## Point defects in crystals that contain mercury: maximum gap near the Fermi level and change in volume per atom

For 6 point defects in crystals that contain mercury, r2SCAN+rVV10 calculations in VASP 6.6.1 yield the maximum gap near the Fermi level and change in volume per atom shown in the table.

| crystal | crystal structure | defect | max. gap near the Fermi level (eV) | change in volume (%) |
|---|---|---|---|---|
| ZnCdHgS3 | C2 | Ga-doped, cell of 24 atoms | 0.785 | -0.30 |
| HgPbS2 | R3m | 7.14% As | 0.816 | 0.30 |
| HgSe | P3_221 | Mn-doped, cell of 24 atoms | 0.729 | -1.65 |
| Cd3HgTe4 | R3m | Cl-doped, cell of 32 atoms | 0.433 | 0.33 |
| HgCN2 | P2_1/c | Ge-doped, cell of 32 atoms | 1.831 | 4.72 |
| HgAl2Se4 | C2 | 25% Sn, +3% biaxial strain in the (110) plane | 0.972 | 2.67 |

A larger maximum gap near the Fermi level usually goes with a larger change in volume per atom in this set. Compare Ga-doped ZnCdHgS3 and Cl-doped Cd3HgTe4. The maximum gap near the Fermi level of Ga-doped ZnCdHgS3 is larger, 0.785 eV against 0.433 eV, yet its change in volume per atom of -0.30 % is smaller than the 0.33 % of Cl-doped Cd3HgTe4. Ge-doped HgCN2 tops the table in maximum gap near the Fermi level with 1.831 eV. Cl-doped Cd3HgTe4 sits at the bottom with 0.433 eV.